Calculated with PBEsol in VASP, the volume per atom, density and formation energy of 10 crystals of four elements are collected in the table below. Unlike the other columns, the mean atomic mass follows directly from the formula.

```
crystal     structure  volume per atom (Å³)  density (g/cm³)  mean atomic mass (u)  formation energy (eV/atom)
CdCu2GeTe4      I-42m                28.006             6.10                102.82                      -0.135
Al2Pt4P3I3       P3m1                20.483             8.84                108.99                      -0.369
TiSn3Se4S4        R3m                23.846             4.92                 70.68                      -0.547
V6AlSiC4        P-6m2                10.492             5.39                 34.06                      -0.601
Ti6AlInC2        Pmma                14.502             5.19                 45.30                      -0.636
Nb6AlSiC4       P-6m2                12.952             7.06                 55.05                      -0.640
Cs2LiBiBr6     P4/mmm                35.915             4.44                 96.12                      -1.432
Y2Sc3Al2N7        R3m                11.249             4.90                 33.19                      -1.691
HfFe2PbO6          R3                11.690             8.43                 59.34                      -1.895
Ce2LuYO6         P3m1                13.828             7.69                 64.01                      -3.485
```

At 35.915 Å³, the volume per atom of Cs2LiBiBr6 is the largest in the set, and at 10.492 Å³, that of V6AlSiC4 is the smallest. Where the volume per atom is larger, the mean atomic mass is usually higher too. The tendency fails for Ti6AlInC2 and HfFe2PbO6. Although Ti6AlInC2 has the larger volume per atom, 14.502 Å³ against 11.690 Å³, its mean atomic mass of 45.30 u is lower than the 59.34 u of HfFe2PbO6.